# Crystals of space group R3m that contain arsenic: density, minimum optical phonon frequency and mean nearest-neighbour distance

The table below gives the density, minimum optical phonon frequency and mean nearest-neighbour distance of 13 crystals of space group R3m that contain arsenic, which I calculated with GFN1-xTB in tblite.

```
crystal,density (g/cm³),min. optical phonon at Γ (cm⁻¹),mean nearest-neighbour distance (Å)
Al3Ga2As2P3,3.486,39,2.411
Al7As5P2,3.443,33,2.397
Al2In2SbAs3,5.200,-37,2.501
Al8As4P3N,3.188,43,2.275
Al2Ga5As6P,4.524,29,2.455
Al2InBAs4,4.827,-38,2.294
Ga5In2As7,5.354,19,2.481
In7As5P2,5.330,12,2.606
Al4GaAs5,4.142,36,2.423
In4BiAsP2,5.532,12,2.650
Ga2In5As3P4,4.940,13,2.522
Ga7As5P2,4.660,31,2.470
B2AsN,4.719,225,1.724
```

The minimum optical phonon frequency is highest for B2AsN and lowest for Al2InBAs4. I see a general tendency for the minimum optical phonon frequency to decrease as the density increases. Ga5In2As7 and Al2InBAs4 go against this: Ga5In2As7 has the higher density of the two (5.354 g/cm³ against 4.827 g/cm³), yet its minimum optical phonon frequency is higher (19 cm⁻¹ against -38 cm⁻¹). Mean minimum optical phonon frequency: -3 cm⁻¹ for the 6 crystals that contain indium, 62 cm⁻¹ for the rest.

A negative frequency in the table below is an imaginary one, and it shows that the structure is not stable in this arrangement.